For 7 crystals of space group Cm that contain bromine, the lattice parameter b and lattice parameter a were calculated with PBEsol using Quantum ESPRESSO 7.5, and the table gives the results. The mean atomic mass column is derived from each formula rather than computed.

| crystal | b (Å) | mean atomic mass (u) | a (Å) |
|---|---|---|---|
| Cs2Ge2Br3Cl3 | 7.6444 | 75.71 | 7.66 |
| Na4Sb3Br3 | 7.4298 | 69.70 | 6.98 |
| RbGeI2Br | 8.2702 | 98.36 | 8.46 |
| CsGeI2Br | 8.2708 | 107.85 | 8.44 |
| TlGeI2Br | 8.1255 | 122.14 | 8.68 |
| Cs2IBrO6 | 6.4581 | 56.86 | 6.55 |
| Li4Sb3Br3 | 7.0039 | 63.28 | 6.63 |

Where the lattice parameter b is larger, the mean atomic mass is usually higher too. RbGeI2Br and TlGeI2Br run against this tendency: RbGeI2Br has the larger lattice parameter b (8.2702 Å against 8.1255 Å), yet its mean atomic mass is lower, 98.36 u against 122.14 u. Of all entries, CsGeI2Br reaches the largest lattice parameter b (8.2708 Å) and Cs2IBrO6 the smallest (6.4581 Å).